**Lattice parameter a and formation energy for crystals with the cubic Laves structure**

This memo covers 7 crystals with the cubic Laves structure. Their lattice parameter a and formation energy were calculated with VASP using TPSS, and the results are tabulated below.

| crystal | a (Å) | formation energy (eV/atom) |
|---|---|---|
| KBi2 | 9.573 | −0.309 |
| KPb2 | 9.541 | −0.117 |
| KZn2 | 8.222 | 0.216 |
| ZrV2 | 7.290 | 0.051 |
| HfV2 | 7.246 | 0.035 |
| TiV2 | 7.050 | 0.100 |
| HfCo2 | 6.793 | −0.368 |

The formation energy shows no clear dependence on the lattice parameter a in these results. The largest lattice parameter a belongs to KBi2 (9.573 Å) and the smallest to HfCo2 (6.793 Å). The 3 crystals that contain potassium have a mean lattice parameter a of 9.112 Å, against 7.095 Å for the remainder.